Table of lattice parameter a and elastic constant C33 for crystals of space group P-4m2 that contain antimony

Here 6 crystals of space group P-4m2 that contain antimony are compared by their lattice parameter a and elastic constant C33, each value calculated with PET-MAD-S 1.6+D3(BJ) as implemented in UPET.

```
crystal	a (Å)	C33 (GPa)
Al2SbAs	4.16	91
In4SbAsP2	4.29	80
In2SbP	4.35	77
GaInSb2	4.45	68
InAlSb2	4.46	67
GaIn5Sb6	4.55	65
```

Here the order by elastic constant C33 is the order by lattice parameter a turned around, for every crystal in the table. Reading down the column, GaIn5Sb6 has the largest lattice parameter a, 4.55 Å, and Al2SbAs the smallest, 4.16 Å.